### Table of maximum zone-centre phonon frequency without LO shift, formation energy and elastic constant C12: crystals of space group R-3m

The table lists the maximum zone-centre phonon frequency without LO shift, formation energy and elastic constant C12 of 11 crystals of space group R-3m, calculated with MACE-MPA-0 in MACE 0.3.16.

| crystal | max. phonon at Γ, no LO shift (cm⁻¹) | formation energy (eV/atom) | C12 (GPa) |
|---|---|---|---|
| Y3AlN4 | 579 | −1.465 | 133.34 |
| ZrHgN2 | 527 | −0.310 | 146.95 |
| Y2CO | 511 | −1.824 | 81.16 |
| TiNbO4 | 489 | −2.692 | 161.94 |
| Hf4MoN5 | 470 | −1.496 | 201.48 |
| Fe2Co4SiPb | 379 | −0.005 | 130.68 |
| In4C3 | 350 | 1.041 | 66.30 |
| Mg4CdTe4Se | 256 | −0.776 | 28.98 |
| CuAg | 191 | 0.129 | 81.18 |
| GePb4 | 157 | 0.290 | 25.05 |
| HgSn3Se4 | 143 | −0.359 | 45.14 |

In most pairs, the crystal with the higher maximum zone-centre phonon frequency without LO shift also has the higher elastic constant C12. The tendency fails for Y3AlN4 and Hf4MoN5. Although Y3AlN4 has the higher maximum zone-centre phonon frequency without LO shift, 579 cm⁻¹ against 470 cm⁻¹, its elastic constant C12 of 133.34 GPa is lower than the 201.48 GPa of Hf4MoN5. Of all entries, Hf4MoN5 reaches the highest elastic constant C12 (201.48 GPa) and GePb4 the lowest (25.05 GPa).